Values: volume per atom, minimum optical phonon frequency and maximum zone-centre phonon frequency without LO shift of 8 crystals that contain oxygen, obtained from PET-OMAD-S calculations run in UPET.

| crystal | volume per atom (Å³) | min. optical phonon at Γ (cm⁻¹) | max. phonon at Γ, no LO shift (cm⁻¹) |
|---|---|---|---|
| WTeSe3O3 (Cmm2) | 26.53 | -122 | 965.1 |
| Ba2YBiO6 (Fm-3m) | 15.73 | -114 | 694.7 |
| MgCdW2O6 (R3) | 11.31 | -175 | 688.9 |
| HfTiO4 (I-4m2) | 12.56 | -90 | 671.9 |
| KYPdO3 (Imm2) | 13.68 | -103 | 626.0 |
| MoPbO3 (cubic perovskite) | 12.58 | 32 | 560.4 |
| PbZrO3 (P4mm) | 14.39 | -59 | 534.9 |
| Ni3Pb2O2 (R-3m) | 15.54 | 63 | 516.7 |

The highest minimum optical phonon frequency belongs to Ni3Pb2O2 (63 cm⁻¹), the lowest to MgCdW2O6 (-175 cm⁻¹). Where the maximum zone-centre phonon frequency without LO shift is higher, the minimum optical phonon frequency tends to be lower. Compare WTeSe3O3 and MgCdW2O6: the maximum zone-centre phonon frequency without LO shift is 965.1 cm⁻¹ against 688.9 cm⁻¹, so higher for WTeSe3O3, but the minimum optical phonon frequency of WTeSe3O3, -122 cm⁻¹, is higher than the -175 cm⁻¹ of MgCdW2O6.

Any negative phonon frequency in the table is an imaginary one, and its presence means that this form of the structure is not stable.